This report covers 8 point defects in crystals that contain copper. Their density of states near the Fermi level and substitution energy were obtained from PBEsol calculations carried out with GPAW 26.7.0.

<table>
<tr><th>crystal</th><th>crystal structure</th><th>defect</th><th>DOS within 0.4 eV of the Fermi level (states/eV per atom)</th><th>substitution energy (eV)</th></tr>
<tr><td>ZrCuSiAs</td><td>P4/nmm</td><td>Ge-doped, cell of 32 atoms</td><td>0.2</td><td>0.387</td></tr>
<tr><td>CuPtAsS2</td><td>Cmc2_1</td><td>Sb-doped, cell of 30 atoms</td><td>0.2</td><td>1.974</td></tr>
<tr><td>Al2CuRu</td><td>P4/mmm</td><td>Si-doped, cell of 32 atoms</td><td>0.3</td><td>0.184</td></tr>
<tr><td>MgAl2Cu</td><td>Cmcm</td><td>Fe-doped, cell of 32 atoms</td><td>0.4</td><td>0.382</td></tr>
<tr><td>MnCuSb</td><td>I-4m2</td><td>Bi-doped, cell of 24 atoms</td><td>0.4</td><td>0.601</td></tr>
<tr><td>BaCu2As2</td><td>I4/mmm</td><td>Ni-doped, cell of 25 atoms</td><td>0.5</td><td>-0.359</td></tr>
<tr><td>NiCu2SnSe4</td><td>I-4</td><td>Ga-doped, cell of 32 atoms</td><td>0.6</td><td>-0.456</td></tr>
<tr><td>YCu</td><td>CsCl type</td><td>Ga-doped, cell of 32 atoms</td><td>0.7</td><td>-0.763</td></tr>
</table>

Most crystals with a higher density of states near the Fermi level show a lower substitution energy, but this holds as a tendency rather than a rule. The tendency does not hold for Bi-doped MnCuSb and Si-doped Al2CuRu. The density of states near the Fermi level of Bi-doped MnCuSb is higher, 0.4 states/eV per atom compared with 0.3 states/eV per atom, but its substitution energy, 0.601 eV, is higher than that of Si-doped Al2CuRu, 0.184 eV. If we split the table into the 3 crystals that contain arsenic and the rest, the mean density of states near the Fermi level comes out at 0.3 states/eV per atom and 0.5 states/eV per atom respectively. The defects are neutral, and their energies refer to atoms exchanged with the pure elements.